We calculated the transverse speed of sound, Poisson's ratio and Young's modulus of 12 crystals that contain aluminium with MACE-MPA-0, using MACE 0.3.16, and collected the results in the table.

| crystal | transverse speed of sound (km/s) | Poisson's ratio | Young's modulus (GPa) |
|---|---|---|---|
| YScAl2N4 (P1) | 4.492 | 0.19 | 214.0 |
| Al2Ga2Bi2S9 (Pbam) | 2.275 | 0.21 | 52.9 |
| Al3CoRhRu (Amm2) | 4.045 | 0.24 | 298.4 |
| TaAlO4 (C2/m) | 3.525 | 0.31 | 200.3 |
| Al5GaAs5P (Cm) | 3.150 | 0.31 | 95.6 |
| Ti3Al2Mo (P-3m1) | 3.514 | 0.31 | 165.9 |
| AlAuO2 (R-3m) | 2.799 | 0.31 | 189.2 |
| Al3InSe4 (Pm-3m) | 2.155 | 0.31 | 58.9 |
| CrAl2B6 (R-3m) | 5.309 | 0.33 | 291.2 |
| AlCoCu (Imma) | 2.939 | 0.33 | 151.7 |
| Al2AgAu (Pm) | 1.875 | 0.35 | 81.1 |
| TiAl2W (Cmmm) | 2.458 | 0.39 | 127.0 |

As a rule, the higher the transverse speed of sound, the higher the Young's modulus, though not without exceptions. Not every pair follows this. For Al2Ga2Bi2S9 and Al2AgAu the transverse speed of sound is 2.275 km/s and 1.875 km/s, and the Young's modulus is 52.9 GPa and 81.1 GPa, so Al2Ga2Bi2S9 has the higher transverse speed of sound but the lower Young's modulus. The highest transverse speed of sound in the table belongs to CrAl2B6 (5.309 km/s), the lowest to Al2AgAu (1.875 km/s).